# Elastic constant C12 and maximum zone-centre phonon frequency without LO shift in crystals that contain hafnium, computed values

This table holds the elastic constant C12 and maximum zone-centre phonon frequency without LO shift of 7 crystals that contain hafnium. The numbers come from LAK calculations run in VASP 6.6.1.

| crystal | C12 (GPa) | max. phonon at Γ, no LO shift (cm⁻¹) |
|---|---|---|
| HfPbO3 (cubic perovskite) | 97.33 | 551.8 |
| HfPtSi (half-Heusler) | 131.38 | 256.1 |
| SrHfO3 (cubic perovskite) | 84.54 | 576.6 |
| SrHfSe3 (cubic perovskite) | 38.16 | 211.7 |
| HfN (rock salt) | 118.45 | 488.2 |
| SrHfS3 (cubic perovskite) | 42.62 | 341.8 |
| HfSiC2 (P-4m2) | 58.63 | 771.4 |

Knowing the maximum zone-centre phonon frequency without LO shift of a crystal in this table does not help you guess its elastic constant C12. Of all crystals in the table, HfPtSi has the highest elastic constant C12 (131.38 GPa). SrHfSe3 has the lowest elastic constant C12 (38.16 GPa).